Films with (11-20) faces that contain arsenic and their ionisation energy, electron affinity and minimum direct gap

For 10 films with (11-20) faces that contain arsenic we calculated the ionisation energy, electron affinity and minimum direct gap with r2SCAN+rVV10 in VASP 6.6.1, and the table collects those values. One thing to keep in mind: the structures were relaxed beforehand with a different method, PBEsol.

| crystal | crystal structure | film | ionisation energy (eV) | electron affinity (eV) | minimum direct gap (eV) |
|---|---|---|---|---|---|
| Al3Ga2AsP4(11-20) | R3m | 5.8 Å | 5.720 | 5.109 | 0.63 |
| Ga4SbAsN2(11-20) | – | 7 Å, Sb at the surface | 4.901 | 4.138 | 0.76 |
| Ga4AsPN2(11-20) | – | 7 Å, P at the surface | 5.293 | 4.435 | 0.86 |
| Ga2AsN(11-20) | P3m1 | 5.4 Å | 5.268 | 4.473 | 1.20 |
| Ga2In2AsP2N(11-20) | – | 8 Å, N at the surface | 5.397 | 4.092 | 1.30 |
| In3As2P(11-20) | P3m1 | 8.5 Å | 5.258 | 3.939 | 1.32 |
| AlGaInAs3(11-20) | P3m1 | 8.2 Å | 5.353 | 4.003 | 1.60 |
| AlIn2Sb2As(11-20) | P3m1 | 4.4 Å | 5.244 | 3.623 | 1.76 |
| Ga2In2SbAsP2(11-20) | – | 8 Å, Sb at the surface | 5.249 | 3.740 | 1.76 |
| GaInAsP(11-20) | – | 8 Å, As at the surface | 5.455 | 3.760 | 1.80 |

A crystal with a larger electron affinity here usually has a smaller minimum direct gap, though it isn't a strict rule. Against the trend, Ga2AsN(11-20) has a larger electron affinity than Ga4SbAsN2(11-20), 4.473 eV against 4.138 eV, and a minimum direct gap that is larger, 1.20 eV against 0.76 eV. Take the 6 crystals that contain indium. Their mean electron affinity is 3.860 eV. For the remaining crystals it's 4.539 eV.